### Table of bulk modulus, shear modulus, formation energy and volume per atom for crystals that contain sulfur

The table below gives the bulk modulus, shear modulus, formation energy and volume per atom of 10 crystals that contain sulfur, calculated with MACE-MPA-0 in MACE.

```
crystal,bulk modulus (GPa),shear modulus (GPa),formation energy (eV/atom),volume per atom (Å³)
Bi4TeSO4 (Cmmm),87.6,21,-1.0436,19.22
Zn4HgSeS4 (R3m),61.2,26,-0.6366,22.19
MgZn2HgSe2S2 (Ima2),52.2,20,-0.7248,24.42
Mg2MnS3 (I-4m2),52.8,15,-1.1419,22.77
ZnCu3S4 (P3m1),72.9,23,-0.3224,18.58
ZnHgSeS (Pmm2),51.7,18,-0.4485,25.21
MgZn3Cd2S6 (P31m),59.3,23,-0.8381,22.63
LiInS2 (R-3m),53.7,34,-0.8880,19.02
Pb3Te2S (I4/mmm),38.4,20,-0.4273,32.79
Mn2HgSe2S (Imm2),40.3,10,-0.3621,26.34
```

Of all the crystals listed, Pb3Te2S has the largest volume per atom (32.79 Å³) and ZnCu3S4 the smallest (18.58 Å³). Here volume per atom and bulk modulus tend to go in opposite directions: where the volume per atom is larger, the bulk modulus is mostly lower. A counterexample is Zn4HgSeS4, which has a larger volume per atom than LiInS2 (22.19 Å³ against 19.02 Å³) and still a bulk modulus that is higher (61.2 GPa against 53.7 GPa). With 19.22 Å³ and 19.02 Å³, Bi4TeSO4 and LiInS2 are almost equal in volume per atom, yet the bulk modulus is 87.6 GPa for Bi4TeSO4 and 53.7 GPa for LiInS2.